Table of band gaps, crystals of space group Fm-3m

The table lists 8 crystals of space group Fm-3m with their band gaps, calculated with RPBE in SIESTA. The crystal structures had been relaxed beforehand with PBE. Unlike the other columns, the mean atomic mass is fixed by the formula.

```
crystal    mean atomic mass (u)  band gap (eV)
Ba2ZrHfO6                  64.0          3.303
TiTl2AgF6                  67.8          0.000
Cs2TiAgF6                  53.6          0.000
Ca2TiSiO6                  25.2          2.421
Ba2ZrSnO6                  58.1          3.606
Fe8CN                      47.3          0.000
K2ReCl6                    53.0          1.124
K2ReI6                    114.0          0.869
```

Split by whether they contain oxygen, the crystals give mean band gaps of 3.110 eV (3 crystals) and 0.399 eV (the rest). The band gap is of no clear help in judging the mean atomic mass for these crystals.